The following values of maximum gap near the Fermi level, distance to the site's neighbours and change in volume per atom were obtained by calculation for 8 point defects in crystals that contain lithium. All calculations used PBEsol as implemented in the unnamed code.

```
crystal     crystal structure                                                              defect  max. gap near the Fermi level (eV)  mean distance to neighbours (Å)  change in volume (%)
Na2LiCuSe2              P-6m2                                          As-doped, cell of 54 atoms                                0.30                           2.3374                   0.4
Li3P                 P6_3/mmc  Cd-doped, +2% biaxial strain in the (0001) plane, cell of 72 atoms                                0.41                           2.7873                   0.0
LiLa2FeO6                 R-3                                          Ba-doped, cell of 40 atoms                                0.59                           2.7224                   1.0
Li3NbS4                 P-43m                                                            8.33% Ga                                1.55                           2.5627                   3.1
LiNbO3                    R3c                                                            12.5% Te                                1.83                           2.0380                   0.5
NaLiTaNbO6                 R3                                          Pb-doped, cell of 40 atoms                                2.38                           2.5570                   2.8
Li5TaO5                  C2/m                                          Hf-doped, cell of 66 atoms                                3.75                           2.0558                   0.8
LiSiBO4                   I-4                                          Ni-doped, cell of 35 atoms                                3.80                           1.8117                   4.8
```

The data indicate that a smaller maximum gap near the Fermi level is usually found alongside a larger distance to the site's neighbours. One departure from this concerns Ba-doped LiLa2FeO6 and As-doped Na2LiCuSe2. Although the distance to the site's neighbours of Ba-doped LiLa2FeO6 is larger, at 2.7224 Å against 2.3374 Å, its maximum gap near the Fermi level is larger, at 0.59 eV against 0.30 eV. The largest maximum gap near the Fermi level in the table is that of Ni-doped LiSiBO4, at 3.80 eV, and the smallest is that of As-doped Na2LiCuSe2, at 0.30 eV.